Work function and mean nearest-neighbour distance of films with (001) faces

Here we turn to 20 films with (001) faces, whose work function and mean nearest-neighbour distance were calculated with PBE. All calculations were made in VASP, and the table below sets out the results.

| crystal | crystal structure | film | work function (eV) | mean nearest-neighbour distance (Å) |
|---|---|---|---|---|
| ZrTi4N5(001) | I4/m | 6.5 Å | 2.8 | 2.07 |
| LiCoAs(001) | P4/nmm | 12.3 Å | 2.9 | 2.46 |
| LaMnSi2(001) | Cmcm | 6.0 Å | 3.5 | 2.56 |
| TaC(001) | rock salt | 13.4 Å | 3.6 | 2.18 |
| Zr2Ag(001) | I4/mmm | 6.1 Å | 3.7 | 2.98 |
| HfPdSi(001) | Pnma | 11.4 Å | 3.9 | 2.57 |
| PdSi(001) | P4/nmm | 10.1 Å | 3.9 | 2.45 |
| Lu2BiSb(001) | – | 12 Å, Sb at the surface | 4.0 | 3.05 |
| PtBi2(001) | Pa-3 | 13.7 Å | 4.1 | 2.77 |
| TiSi(001) | – | 10 Å, Si at the surface | 4.1 | 2.47 |
| Al2Ni(001) | Immm | 12.0 Å | 4.1 | 2.56 |
| In5Pd2(001) | – | 13 Å, Pd at the surface | 4.2 | 2.76 |
| Ag2Te(001) | P2_1/c | 11.6 Å | 4.2 | 2.81 |
| SnPbBi2(001) | – | 13 Å, Sn at the surface | 4.3 | 3.09 |
| Ti4PtSi3(001) | – | 10 Å, Pt at the surface | 4.4 | 2.49 |
| AlGa2As3(001) | – | 8 Å, Ga at the surface | 4.7 | 2.64 |
| OsSi(001) | P2_13 | 9.6 Å | 4.9 | 2.38 |
| NiS2(001) | Pnma | 8.3 Å | 5.1 | 2.17 |
| PdSe2(001) | Pa-3 | 6.2 Å | 5.1 | 2.49 |
| ZnBi2O6(001) | P4_2/mnm | 14.9 Å | 6.7 | 2.09 |

The work function and the mean nearest-neighbour distance do not appear to be related in any clear way for these crystals. The mean nearest-neighbour distance spans a range from 2.07 Å for ZrTi4N5(001) up to 3.09 Å for SnPbBi2(001).